# Table of minimum direct gaps for crystals that contain scandium

The table lists 14 crystals that contain scandium together with their minimum direct gaps, as calculated with r2SCAN+rVV10 in VASP. The crystal structures were relaxed beforehand with PBEsol. Unlike the other columns, the mean atomic mass comes straight from the formula rather than from the calculations.

```
crystal,structure,minimum direct gap (eV),mean atomic mass (u)
ScTaPb2O6,Pmm2,3.2,73.63
ScInSeS2,P2/m,0.5,60.57
LuScO3,P3m1,4.4,53.58
Ba2ScNbO6,P4/mmm,1.0,50.85
LaScO3,cubic perovskite,3.2,46.37
Sc2GaInN4,P3m1,1.9,41.31
Sc5In2N7,I4/mmm,0.6,39.46
Sc3InN4,Pmmn,1.8,38.21
Sc4InN5,I4/m,1.9,36.47
Sc2CS,P3m1,1.5,33.50
YScAl2N4,Pmm2,1.3,30.48
Sc5Al2N7,C2/m,1.7,26.91
ScAl3C3,P6_3/mmc,1.7,23.13
ScAlB2N4,P3m1,2.6,18.70
```

Of the crystals in the table, LuScO3 has the largest minimum direct gap, at 4.4 eV, and ScInSeS2 the smallest, at 0.5 eV. We see no clear relation between the mean atomic mass and the minimum direct gap in this table. The 4 crystals that contain oxygen have a mean minimum direct gap of 3.0 eV, compared with 1.6 eV for the rest.